Table: mean nearest-neighbour distance, layer spacing and energy above the bulk of sheets that contain antimony

Below are the mean nearest-neighbour distance, layer spacing and energy above the bulk of 10 sheets that contain antimony. All values come from PET-OMat-S+D3(BJ) calculations run in UPET.

```
crystal          form  mean nearest-neighbour distance (Å)  layer spacing (Å)  energy above the bulk (J/m²)
Sb2IBrO2     2 layers                                2.584             8.6403                           0.3
TiZnSb2      3 layers                                2.646             6.6915                           0.6
InSbTe2S     3 layers                                2.850             9.3936                           0.4
BiSbSe3      3 layers                                2.861             9.4709                           0.4
BiSb5Te6Se3  2 layers                                2.980             9.9411                           0.4
Sb4Te5Se     2 layers                                2.998            10.0036                           0.4
YSbI6        2 layers                                3.021             6.8590                           0.2
Bi2Sb2Te5Se  3 layers                                3.029            10.0236                           0.4
Bi3SbTe6     2 layers                                3.059            10.1626                           0.4
Bi5SbTe9     2 layers                                3.072            10.1861                           0.4
```

- The layer spacing ranges from 6.6915 Å for TiZnSb2 to 10.1861 Å for Bi5SbTe9.
- As a rule, the mean nearest-neighbour distance rises as the layer spacing rises, although individual crystals deviate.
- BiSbSe3 is an exception to this: its layer spacing is larger than that of YSbI6 (9.4709 Å against 6.8590 Å), yet its mean nearest-neighbour distance is smaller (2.861 Å against 3.021 Å).
- Crystals that contain tellurium, 6 in total, average 9.9518 Å in layer spacing, compared with 7.9154 Å for the remaining ones.